Below are volume per atom and maximum atomic spin moment of 14 crystals of space group P-6m2. All values were calculated with PBE in VASP 6.6.1.

```
crystal	volume per atom (Å³)	max. spin moment of an atom (μB)
Co2PdIrGe2	13.7	1.2
Cs6CdNiO2	44.6	0.8
FeCo2	11.1	2.4
Ta4Mn5Cr3	13.5	1.1
Ni5Pd	11.8	0.7
Co7Si4	11.3	0.9
Co2Cu	11.3	1.7
Fe3Cu3Sn2	14.3	2.4
Ni3Pt	12.5	0.7
Al5Co3Ru2	13.7	1.0
YMn6Ge4Sn2	15.7	2.2
Al3Co2Cu3	13.2	0.2
NdFeAuSi3	16.5	3.1
TaNbCo12Mo2	11.7	0.4
```

- Between the maximum atomic spin moment and the volume per atom of these crystals no clear connection appears.
- The largest maximum atomic spin moment belongs to NdFeAuSi3 (3.1 μB), the smallest to Al3Co2Cu3 (0.2 μB).
- Among the 3 crystals that contain iron, the mean maximum atomic spin moment is 2.6 μB. Among the others it is 1.0 μB.

PBE usually gives volumes slightly larger than measured, and so densities slightly too low.